Calculated substitution energy and density of states near the Fermi level of point defects in crystals that contain silicon

We calculated the substitution energy and density of states near the Fermi level of 6 point defects in crystals that contain silicon using PBEsol as implemented in VASP, and the results are collected in the following table.

<table>
<tr><th>crystal</th><th>crystal structure</th><th>defect</th><th>substitution energy (eV)</th><th>DOS within 0.4 eV of the Fermi level (states/eV per atom)</th></tr>
<tr><td>W2MoSi5Ge</td><td>Cm</td><td>Pb-doped, cell of 36 atoms</td><td>3.04</td><td>0.155</td></tr>
<tr><td>SrAl2Si2</td><td>P-3m1</td><td>Ge-doped, cell of 30 atoms</td><td>0.52</td><td>0.179</td></tr>
<tr><td>Ti7Nb3Si6</td><td>P-62m</td><td>Sc-doped, cell of 32 atoms</td><td>-0.06</td><td>0.790</td></tr>
<tr><td>SiSn</td><td>Ama2</td><td>Al-doped, cell of 32 atoms</td><td>-0.28</td><td>0.399</td></tr>
<tr><td>Si3Ge3C2</td><td>P3m1</td><td>Ga-doped, cell of 32 atoms</td><td>-0.80</td><td>0.207</td></tr>
<tr><td>Si9C</td><td>R3m</td><td>B-doped, cell of 40 atoms</td><td>-1.02</td><td>0.095</td></tr>
</table>

The substitution energy ranges from -1.02 eV for B-doped Si9C to 3.04 eV for Pb-doped W2MoSi5Ge. No systematic connection between the substitution energy and the density of states near the Fermi level is apparent in these data. The defects are neutral. Their energies refer to the exchange of atoms with the pure elements.